### Lattice parameter c and elastic constant C12 of crystals of space group P4/mbm

Using VASP with PBEsol, lattice parameter c and elastic constant C12 were calculated for 7 crystals of space group P4/mbm. The table gives the results.

```
crystal,c (Å),C12 (GPa)
SrTiO3,3.90,111.2
Ti2IrSi2,3.87,153.8
Ti2RuSi2,3.78,152.0
SrZrO3,4.17,91.5
Ga2Mo3,3.32,195.7
Ta3B2,3.27,121.3
Cs2IF,4.15,8.0
```

The elastic constant C12 ranges from 8.0 GPa for Cs2IF to 195.7 GPa for Ga2Mo3. Broadly, where the lattice parameter c is larger, the elastic constant C12 is lower.

Ti2IrSi2 and Ta3B2 go against this: Ti2IrSi2 has the larger lattice parameter c (3.87 Å against 3.27 Å), yet its elastic constant C12 is higher, 153.8 GPa against 121.3 GPa. SrZrO3 and Cs2IF have nearly the same lattice parameter c (4.17 Å and 4.15 Å) but clearly different elastic constants C12: 91.5 GPa and 8.0 GPa.